### Sheets that contain tungsten compared by minimum direct gap and electron affinity

We calculated the minimum direct gap and electron affinity of 6 sheets that contain tungsten with r2SCAN+rVV10 in VASP 6.6.1, and the results are listed below. For the geometry, we relied on structures that had already been relaxed with rev-vdW-DF2.

```
crystal                           form  minimum direct gap (eV)  electron affinity (eV)
WSe2     turned 180°, Se over a hollow                    1.725                   3.693
WMoSe4                    single layer                    1.617                   3.816
WMoTe4                        2 layers                    1.111                   3.825
WS2                           2 layers                    1.974                   3.993
WTe2                      single layer                    1.211                   3.635
WTeSe                         2 layers                    1.208                   3.766
```

The electron affinity does not follow the minimum direct gap in any obvious way across this set of crystals. Of all the crystals in the table, WS2 has the largest electron affinity at 3.993 eV, while WTe2 has the smallest electron affinity at 3.635 eV.